**Calculated formation energy and band gap of crystals of space group C2/m**

The table lists the calculated formation energy and band gap of 9 crystals of space group C2/m, obtained at the PBE+D3(BJ) level with CP2K. Unlike the other columns, the mean atomic mass required no calculation beyond the formula.

```
crystal	mean atomic mass (u)	formation energy (eV/atom)	band gap (eV)
Mg2CdCl6	41.5	-1.71	4.15
SbBr3	90.4	-0.86	2.16
LiBiI4	120.6	-1.04	2.01
Hg6Si2O7	91.4	-1.23	1.26
Ca2SnPbO6	50.2	-2.02	1.06
Sb2S3	67.9	-0.31	0.76
InSe	96.9	-0.47	0.58
InSbS3	66.6	-0.50	0.00
InSbTe3	123.9	-0.18	0.00
```

Averaged over the 3 crystals that contain indium, the band gap came to 0.19 eV. For the others it was 1.90 eV. Crystals with a larger band gap mostly had a lower formation energy. A counterexample came from SbBr3 and Ca2SnPbO6: with 2.16 eV the band gap of SbBr3 was larger than the 1.06 eV of Ca2SnPbO6, but its formation energy of -0.86 eV/atom was higher than -2.02 eV/atom. The band gaps here came from PBE+D3(BJ), which usually underestimates them compared with measurement.